**Distance to the site's neighbours and change in volume per atom of vanadium-doped crystals**

Table entries give the distance to the site's neighbours and change in volume per atom for 15 vanadium-doped crystals. These values come from CHGNet 0.3.0 calculations carried out in the chgnet package.

| crystal | crystal structure | defect | mean distance to neighbours (Å) | change in volume (%) |
|---|---|---|---|---|
| TaAl3 | I4/mmm | V-doped, cell of 36 atoms | 2.757 | −0.787 |
| ZnCd2Te2Se | Imm2 | V-doped, cell of 30 atoms | 2.554 | −0.322 |
| Cu2ZnSnSe4 | I-4 | V-doped, cell of 32 atoms | 2.406 | −1.935 |
| ZnS | P6_3mc | V-doped, cell of 32 atoms | 2.381 | 0.454 |
| TiTaNb2C4 | P4mm | V-doped, cell of 32 atoms | 2.181 | −1.135 |
| Zr3GeO8 | I-42m | V-doped, cell of 24 atoms | 2.178 | −2.268 |
| ScN | rock salt | V-doped, cell of 32 atoms | 2.140 | −2.197 |
| Li2HfWO6 | R3 | V-doped, cell of 40 atoms | 2.018 | −1.535 |
| BaSrTi2O6 | R3m | V-doped, cell of 40 atoms | 1.994 | −0.513 |
| HfTi3O8 | Immm | V-doped, cell of 36 atoms | 1.969 | −0.203 |
| TiO2 | Imma | V-doped, +3% biaxial strain in the (100) plane, cell of 30 atoms | 1.966 | −0.289 |
| ZnGeN2 | R3m | V-doped, cell of 28 atoms | 1.965 | −0.031 |
| TaNbO5 | Immm | V-doped, cell of 28 atoms | 1.937 | −1.981 |
| BaTiO3 | R3m | V-doped, cell of 35 atoms | 1.876 | −0.519 |
| MgZnMo2O8 | P2 | V-doped, cell of 24 atoms | 1.802 | −1.459 |

The change in volume per atom and the distance to the site's neighbours appear to vary independently of each other within this set. The change in volume per atom ranges from −2.268 % for V-doped Zr3GeO8 to 0.454 % for V-doped ZnS.